### Table of minimum direct gap and formation energy for crystals of four elements

Here you will find 11 crystals of four elements, each with its minimum direct gap and formation energy as calculated in VASP at the PBEsol level.

| crystal | minimum direct gap (eV) | formation energy (eV/atom) |
|---|---|---|
| LaScTa2O8 (Cm) | 3.677 | -3.23 |
| Rb4TaGaF12 (P-3m1) | 4.202 | -3.00 |
| YV2BiO8 (I-4) | 2.445 | -2.57 |
| LuV4AgO12 (P-1) | 1.479 | -2.43 |
| Ba2VBiO6 (I4/m) | 0.902 | -2.39 |
| Sr3HfPb2O9 (Cmmm) | 0.782 | -2.30 |
| Sr2LiAuO4 (P4/mmm) | 1.304 | -1.99 |
| BaMg2AsP (P4mm) | 1.170 | -0.86 |
| TiMnAlPt (F-43m) | 0.243 | -0.73 |
| HfSn3Se2S6 (C2) | 0.238 | -0.64 |
| GePbSeS3 (P1) | 0.667 | -0.14 |

Looking at the formation energy, LaScTa2O8 is at the low end of the table with -3.23 eV/atom and GePbSeS3 at the high end with -0.14 eV/atom. In general, where the minimum direct gap is larger, the formation energy is lower, with some exceptions. It does not hold for Sr2LiAuO4 and Ba2VBiO6. Here the crystal with the larger minimum direct gap, Sr2LiAuO4 (1.304 eV against 0.902 eV), is also the one whose formation energy is higher (-1.99 eV/atom against -2.39 eV/atom). For the 6 crystals that contain oxygen, the mean formation energy is -2.48 eV/atom, while the other crystals average -1.07 eV/atom.